Calculated minimum direct gaps of crystals that contain oxygen

The table below lists the minimum direct gaps of 9 crystals that contain oxygen, calculated with LDA in CP2K 2026.2. Before these calculations, all structures had been relaxed with PBE. Unlike the other columns, the mean atomic mass requires no calculation, as it is fixed by the formula.

| crystal | structure | mean atomic mass (u) | minimum direct gap (eV) |
|---|---|---|---|
| ZrSiO4 | C2 | 30.6 | 4.852 |
| ZrO2 | P2_1/c | 41.1 | 3.509 |
| TiO2 | Pnma | 26.6 | 3.011 |
| KAlO2 | Fd-3m | 24.5 | 2.671 |
| PbSeO3 | P2_1/m | 66.8 | 2.587 |
| LaInO3 | Pnma | 60.3 | 2.522 |
| MgZnO2 | Pmc2_1 | 30.4 | 1.799 |
| Cr2O3 | R-3c | 30.4 | 1.389 |
| Cu3AgO2 | R-3m | 55.1 | 0.716 |

ZrSiO4 tops the table for minimum direct gap with 4.852 eV, while Cu3AgO2 comes last with 0.716 eV. Sorting by mean atomic mass does not bring the minimum direct gap into any recognisable order.